**Calculated values of maximum zone-centre phonon frequency without LO shift, Young's modulus and minimum optical phonon frequency for crystals that contain arsenic**

Calculations with PET-OMAD-S in UPET 0.3.1 were carried out for 16 crystals that contain arsenic. The resulting maximum zone-centre phonon frequency without LO shift, Young's modulus and minimum optical phonon frequency are summarized in the table. No calculation is required for the mean atomic mass, which is determined by the formula.

```json
[
  {"crystal": "NbWAsP3 (Cm)", "max. phonon at Γ, no LO shift (cm⁻¹)": 415, "Young's modulus (GPa)": 247, "mean atomic mass (u)": 74, "min. optical phonon at Γ (cm⁻¹)": 140},
  {"crystal": "FeAs2 (Pnnm)", "max. phonon at Γ, no LO shift (cm⁻¹)": 325, "Young's modulus (GPa)": 228, "mean atomic mass (u)": 69, "min. optical phonon at Γ (cm⁻¹)": 117},
  {"crystal": "B5Sb4As (R3m)", "max. phonon at Γ, no LO shift (cm⁻¹)": 648, "Young's modulus (GPa)": 174, "mean atomic mass (u)": 62, "min. optical phonon at Γ (cm⁻¹)": 60},
  {"crystal": "Al2In6AsN7 (Cm)", "max. phonon at Γ, no LO shift (cm⁻¹)": 719, "Young's modulus (GPa)": 119, "mean atomic mass (u)": 57, "min. optical phonon at Γ (cm⁻¹)": 38},
  {"crystal": "Al5AsP4 (Imm2)", "max. phonon at Γ, no LO shift (cm⁻¹)": 439, "Young's modulus (GPa)": 105, "mean atomic mass (u)": 33, "min. optical phonon at Γ (cm⁻¹)": 84},
  {"crystal": "CuSiAsS (R3m)", "max. phonon at Γ, no LO shift (cm⁻¹)": 546, "Young's modulus (GPa)": 98, "mean atomic mass (u)": 50, "min. optical phonon at Γ (cm⁻¹)": 66},
  {"crystal": "Mg2AsH (P4/mmm)", "max. phonon at Γ, no LO shift (cm⁻¹)": 885, "Young's modulus (GPa)": 87, "mean atomic mass (u)": 31, "min. optical phonon at Γ (cm⁻¹)": 98},
  {"crystal": "Ga2In3AsP4 (R3m)", "max. phonon at Γ, no LO shift (cm⁻¹)": 355, "Young's modulus (GPa)": 84, "mean atomic mass (u)": 68, "min. optical phonon at Γ (cm⁻¹)": 36},
  {"crystal": "Mg2BeAsP (P3m1)", "max. phonon at Γ, no LO shift (cm⁻¹)": 392, "Young's modulus (GPa)": 77, "mean atomic mass (u)": 33, "min. optical phonon at Γ (cm⁻¹)": 113},
  {"crystal": "SrZnCdAs2 (P3m1)", "max. phonon at Γ, no LO shift (cm⁻¹)": 192, "Young's modulus (GPa)": 72, "mean atomic mass (u)": 83, "min. optical phonon at Γ (cm⁻¹)": 63},
  {"crystal": "GaIn4As3N8 (P3m1)", "max. phonon at Γ, no LO shift (cm⁻¹)": 617, "Young's modulus (GPa)": 72, "mean atomic mass (u)": 54, "min. optical phonon at Γ (cm⁻¹)": 34},
  {"crystal": "Ga2In5SbAs6 (R3m)", "max. phonon at Γ, no LO shift (cm⁻¹)": 247, "Young's modulus (GPa)": 64, "mean atomic mass (u)": 92, "min. optical phonon at Γ (cm⁻¹)": 24},
  {"crystal": "Al4Bi2SbAs (P-42m)", "max. phonon at Γ, no LO shift (cm⁻¹)": 327, "Young's modulus (GPa)": 64, "mean atomic mass (u)": 90, "min. optical phonon at Γ (cm⁻¹)": 43},
  {"crystal": "Ca6As2Br3Cl3 (Pmmm)", "max. phonon at Γ, no LO shift (cm⁻¹)": 234, "Young's modulus (GPa)": 62, "mean atomic mass (u)": 53, "min. optical phonon at Γ (cm⁻¹)": 29},
  {"crystal": "MgSnAs2 (P3m1)", "max. phonon at Γ, no LO shift (cm⁻¹)": 324, "Young's modulus (GPa)": 44, "mean atomic mass (u)": 73, "min. optical phonon at Γ (cm⁻¹)": 46},
  {"crystal": "Ba2AsCl (R-3m)", "max. phonon at Γ, no LO shift (cm⁻¹)": 145, "Young's modulus (GPa)": 39, "mean atomic mass (u)": 96, "min. optical phonon at Γ (cm⁻¹)": 72}
]
```

In most cases, the mean atomic mass is lower where the maximum zone-centre phonon frequency without LO shift is higher. Counter to the trend, NbWAsP3 shows a mean atomic mass of 74 u, which is higher than the 53 u found for Ca6As2Br3Cl3, even though NbWAsP3 has the higher maximum zone-centre phonon frequency without LO shift (415 cm⁻¹ against 234 cm⁻¹).

In the comparison of B5Sb4As with Mg2BeAsP, a similar deviation is observed. The higher maximum zone-centre phonon frequency without LO shift is found for B5Sb4As, with 648 cm⁻¹ against 392 cm⁻¹, while the mean atomic mass of B5Sb4As, 62 u, is higher than the 33 u calculated for Mg2BeAsP. The maximum zone-centre phonon frequency without LO shift is highest for Mg2AsH (885 cm⁻¹) and lowest for Ba2AsCl (145 cm⁻¹).